**Summary of effective electron mass and minimum direct gap across crystals of space group P4/mmm that contain oxygen**

I've put the effective electron mass and minimum direct gap of 13 crystals of space group P4/mmm that contain oxygen into the table below. The figures come from PBE calculations run in GPAW. The structures had already been relaxed with PBEsol before any of these calculations.

```
crystal	electron mass (mₑ)	minimum direct gap (eV)
Ba2ZrHfO6	0.48	3.5
BaZr2PbO6	0.90	3.5
Ca2HfSnO6	0.33	3.3
LuAl2BiO6	0.33	2.9
Lu2ScAlO6	0.47	2.7
Ba2ZrSnO6	0.32	2.7
Li5AgSO2	0.76	2.6
LuYSc2O6	0.54	2.5
NaTi2BiO6	0.70	2.4
NaLaTi2O6	0.63	2.2
Y3ClO4	0.53	2.1
Ca3HgO4	0.33	1.1
Mg2ZrHfO6	0.24	1.1
```

- As far as this table goes, knowing the effective electron mass of a crystal tells you little about its minimum direct gap.
- Split the table into the 3 crystals that contain hafnium and the rest, and the mean effective electron mass is 0.35 mₑ in the first group and 0.55 mₑ in the second.
- BaZr2PbO6 has the largest effective electron mass in the table, at 0.90 mₑ, and Mg2ZrHfO6 the smallest, at 0.24 mₑ.